For 13 crystals of three elements the calculated band gaps are given below. The calculations used SCAN and were run in VASP. The structures used here come from earlier relaxations with PBE. The mean atomic mass is not a calculated result. It follows directly from the formula.

```
crystal      structure  mean atomic mass (u)  band gap (eV)
PbBi2Te4         I-4m2                162.22           0.00
La2ZnPt         P4/mmm                134.57           0.00
Sn2SbCl           R-3m                 98.66           0.00
In2SbP            P3m1                 95.59           0.00
NiIrSi2         Pmn2_1                 76.77           0.00
CdZnS2            P3m1                 60.48           1.75
Ni3PtSi4            Pm                 60.44           0.00
GeSnN2            Ima2                 54.84           0.94
VCoSi     half-Heusler                 45.99           0.86
TaAlO4          Cmc2_1                 45.32           3.69
HfSiO4           F-43m                 45.10           5.28
Ca3Zr2O7        I4/mmm                 34.56           3.60
ScNbO4            Cmmm                 33.64           2.50
```

In most pairs of crystals, the one with the larger band gap has the lower mean atomic mass. For CdZnS2 and VCoSi the order is different: CdZnS2 has the larger band gap (1.75 eV versus 0.86 eV), while its mean atomic mass (60.48 u) is higher than that of VCoSi (45.99 u). Averaged over the 4 crystals that contain oxygen, the band gap is 3.77 eV. For the rest it is 0.39 eV.